This table collects calculated change in volume per atom, maximum gap near the Fermi level and distance to the site's neighbours for 9 point defects in crystals that contain titanium. The calculations used PBEsol and were carried out in Quantum ESPRESSO 7.5.

| crystal | crystal structure | defect | change in volume (%) | max. gap near the Fermi level (eV) | mean distance to neighbours (Å) |
|---|---|---|---|---|---|
| TiNiSi | half-Heusler | 12.5% Co | 0.149 | 0.8 | 2.37 |
| HfTiO4 | P2_12_12 | 12.5% F | 2.801 | 3.0 | 2.19 |
| TiC | zinc blende | 12.5% N | −1.345 | 0.3 | 2.00 |
| TiZnO3 | R3c | Au-doped, cell of 40 atoms | 1.689 | 1.7 | 2.28 |
| BaSrTi2O6 | Amm2 | 8.33% N | 0.730 | 1.2 | 1.96 |
| Cs2TiCl6 | Fm-3m | S-doped, cell of 36 atoms | 0.141 | 1.4 | 2.29 |
| Sr2ZrTiO6 | I4/m | 4.17% N | 0.543 | 2.1 | 2.04 |
| SrTiO3 | Amm2 | 16.7% Nb | 1.563 | 2.0 | 1.97 |
| Ti3GeO8 | P2/m | 12.5% H | 0.746 | 1.8 | 2.05 |

As a rule, the change in volume per atom rises as the maximum gap near the Fermi level rises, although individual crystals deviate. Sr2ZrTiO6 with 4.17% N is an exception to this: its maximum gap near the Fermi level is larger than that of Au-doped TiZnO3 (2.1 eV against 1.7 eV), yet its change in volume per atom is smaller (0.543 % against 1.689 %). The largest and smallest values of maximum gap near the Fermi level are found for HfTiO4 with 12.5% F (3.0 eV) and TiC with 12.5% N (0.3 eV) respectively.